### Ionisation energy and band gap of films that contain zinc

Ionisation energy and band gap, calculated with HSE06@PBE in GPAW, for 9 films that contain zinc. Values are below. Geometry came from an earlier relaxation with PBEsol, not with the method used here.

```
crystal           crystal structure                    film  ionisation energy (eV)  band gap (eV)
ZnP2(001)                  P4_12_12                   4.6 Å                    5.48          2.251
MgZn2Te2Se(010)                Imm2                   4.3 Å                    5.90          2.620
Zn5Se3S2(110)                     –  10 Å, S at the surface                    6.43          2.830
Zn2TeS(11-20)                  P3m1                   6.1 Å                    6.16          2.959
Zn4TeSe2S(11-20)               P3m1                   6.0 Å                    6.24          3.073
ZnCd3Se4(010)                    Cm                   4.2 Å                    6.52          3.115
Zn5Te2Se3(100)                 Imm2                   4.1 Å                    6.22          3.320
MgZnSe2(11-20)                  R3m                   4.1 Å                    6.77          3.682
Zn2Te3O8(001)                  C2/c                   5.8 Å                    7.06          4.880
```

Sorting by ionisation energy roughly sorts by band gap too. A higher ionisation energy mostly goes with a larger band gap. Zn5Se3S2(110) and Zn5Te2Se3(100) go against this. Ionisation energy: 6.43 eV for Zn5Se3S2(110), 6.22 eV for Zn5Te2Se3(100). Band gap: 2.830 eV for Zn5Se3S2(110), 3.320 eV for Zn5Te2Se3(100). So Zn5Se3S2(110) has the higher ionisation energy but the smaller band gap. For band gap, Zn2Te3O8(001) is at the top with 4.880 eV and ZnP2(001) at the bottom with 2.251 eV.